The table below gives calculated values of the density and formation energy for 16 crystals that contain aluminium. All calculations used PET-OMat-S as implemented in UPET.

\begin{tabular}{lrr}
\hline
crystal & density (g/cm³) & formation energy (eV/atom) \\
\hline
YAl2N3 (Cmc2\_1) & 4.06 & -1.4818 \\
LaScAl2N4 (R-3m) & 5.34 & -1.1852 \\
AlPt (CsCl type) & 12.49 & -0.9385 \\
Al4Ni3Pd (P4/mmm) & 6.40 & -0.7030 \\
Li2AlInTe4 (I-4) & 4.27 & -0.6893 \\
Ti3Nb3Al2C4 (P3m1) & 5.47 & -0.6881 \\
AlB2PN2 (Cm) & 2.26 & -0.6091 \\
Al7As2P3N2 (Imm2) & 3.04 & -0.5856 \\
AlGaPN (Pmm2) & 3.80 & -0.5098 \\
AlB3SbN3 (Cm) & 3.66 & -0.3867 \\
AlGaAu (R-3m) & 8.53 & -0.3388 \\
AlInAg2Te4 (I-4) & 5.42 & -0.3351 \\
Al2CoCu (Pmc2\_1) & 5.76 & -0.3153 \\
CaLaAl8 (Cmmm) & 3.08 & -0.2770 \\
MnZnAlCu (P4mm) & 6.64 & -0.1575 \\
Al4InSb5 (Imm2) & 4.40 & -0.1336 \\
\hline
\end{tabular}

In the present data, density and formation energy vary largely independently of each other.